## Calculated maximum atomic spin moments of crystals of space group P4/mmm

Using SIESTA with AM05, the maximum atomic spin moments were calculated for 9 crystals of space group P4/mmm, and the results are collected below. All calculations start from geometries previously relaxed with LDA. The mean atomic mass is not a calculated result but follows directly from the chemical formula.

| crystal | mean atomic mass (u) | max. spin moment of an atom (μB) |
|---|---|---|
| Ni7CuC2 | 49.84 | 0.555 |
| Mn6ZnGeC2 | 49.17 | 1.753 |
| Sr2MnCoO6 | 38.51 | 2.278 |
| TiMnZn2O6 | 32.96 | 2.419 |
| Ca2TiMnO6 | 27.90 | 2.458 |
| Mg2TiMnO6 | 24.74 | 2.459 |
| Sr2TiMnO6 | 37.40 | 2.486 |
| TiMnPb2O6 | 61.32 | 2.581 |
| Fe7CuC2 | 47.85 | 2.954 |

The maximum atomic spin moment and the mean atomic mass of these crystals do not appear to be related in any systematic way. Of all entries, the maximum atomic spin moment is largest for Fe7CuC2, at 2.954 μB, and smallest for Ni7CuC2, at 0.555 μB.